This entry collects density, elastic constant C33, elastic constant C12 and Young's modulus for 8 crystals of three elements. None of the values is measured: I calculated all of them in UPET with PET-OMat-S.

| crystal | structure | density (g/cm³) | C33 (GPa) | C12 (GPa) | Young's modulus (GPa) |
|---|---|---|---|---|---|
| Na3I2Br | P-6m2 | 3.407 | 36.5 | 11 | 18.2 |
| Na5Cd2As3 | I4/mmm | 3.840 | 45.5 | 14 | 45.7 |
| Li4SeS | R-3m | 2.303 | 74.9 | 20 | 66.3 |
| ZnBeS2 | P-4m2 | 3.344 | 125.1 | 30 | 114.6 |
| HfTiAg | I4mm | 9.695 | 142.1 | 43 | 115.7 |
| Al10CoMo | R-3 | 3.887 | 230.2 | 65 | 153.8 |
| NbCo6Mo | P4/mmm | 9.551 | 321.3 | 165 | 296.8 |
| Nb3CrN4 | R-3m | 7.694 | 329.1 | 190 | 263.8 |

On the whole, the density is higher where the Young's modulus is higher. The tendency does not hold for Li4SeS and Na3I2Br: with 66.3 GPa the Young's modulus of Li4SeS is higher than the 18.2 GPa of Na3I2Br, while the density of Li4SeS, 2.303 g/cm³, is lower than that of Na3I2Br, 3.407 g/cm³.